This table gives maximum atomic spin moment and gap between filled and empty levels for 9 carbon-doped crystals. Calculations done in SIESTA at the PBEsol level. Relaxation was done separately, with r2SCAN.

\begin{tabular}{lrrrr}
\hline
crystal & crystal structure & defect & max. spin moment of an atom (μB) & gap between filled and empty levels (eV) \\
\hline
SrTiO3 & cubic perovskite & C-doped, cell of 40 atoms & 1.305 & 0.00 \\
Ca2SnO4 & Pbam & C-doped, cell of 56 atoms & 1.261 & 0.98 \\
Si3Sn3N8 & P-6 & C-doped, cell of 28 atoms & 0.704 & 0.57 \\
SrMg2N2 & P4mm & C-doped, cell of 40 atoms & 0.660 & 0.19 \\
ZrBN2Cl & I-4m2 & C-doped, cell of 25 atoms & 0.603 & 0.57 \\
Hf3Ge3N8 & Imm2 & C-doped, cell of 28 atoms & 0.528 & 0.19 \\
GaAl3N4 & Pm & C-doped, cell of 32 atoms & 0.518 & 0.03 \\
Al2GaInN4 & Cm & C-doped, cell of 32 atoms & 0.433 & 0.00 \\
Zr3Si3N8 & R3 & C-doped, cell of 28 atoms & 0.267 & 0.23 \\
\hline
\end{tabular}

In this table, maximum atomic spin moment does not track gap between filled and empty levels in any visible way. For maximum atomic spin moment, C-doped SrTiO3 is at the top with 1.305 μB and C-doped Zr3Si3N8 at the bottom with 0.267 μB.